Density of states near the Fermi level and distance to the site's neighbours in point defects in crystals that contain tin

This table covers 10 point defects in crystals that contain tin. It gives their density of states near the Fermi level and distance to the site's neighbours, calculated with PBE+D3(BJ). The program was VASP.

| crystal | crystal structure | defect | DOS within 0.4 eV of the Fermi level (states/eV per atom) | mean distance to neighbours (Å) |
|---|---|---|---|---|
| NbSnSe2S2 | P2/m | N-doped, cell of 24 atoms | 0.30 | 2.10 |
| SnO | P4/nmm | 25% N, +1.6% biaxial strain in the (001) plane | 0.21 | 2.19 |
| GeSn3C2 | P3m1 | 12.5% N | 0.25 | 2.28 |
| Mo2Sn2SeS7 | P3m1 | 16.7% Re | 0.26 | 2.42 |
| Ge4Sn | Imm2 | 12.5% As | 0.20 | 2.50 |
| ReMoSn2S8 | Pmm2 | Zr-doped, cell of 24 atoms | 0.30 | 2.58 |
| TiSnSe2S2 | P3m1 | Bi-doped, cell of 24 atoms | 0.26 | 2.70 |
| MoSnS4 | Pmmn | Br-doped, cell of 24 atoms | 0.32 | 2.78 |
| GeSnSe4 | P-3m1 | Bi-doped, cell of 24 atoms | 0.37 | 2.83 |
| ZrSnTe4 | P-3m1 | 25% Bi | 0.60 | 3.09 |

The distance to the site's neighbours ranges from 2.10 Å for N-doped NbSnSe2S2 to 3.09 Å for ZrSnTe4 with 25% Bi. As a rule, the density of states near the Fermi level is higher where the distance to the site's neighbours is larger. The rule is not strict. An exception: Ge4Sn with 12.5% As has a larger distance to the site's neighbours than N-doped NbSnSe2S2 (2.50 Å against 2.10 Å). Its density of states near the Fermi level is lower all the same (0.20 states/eV per atom against 0.30 states/eV per atom).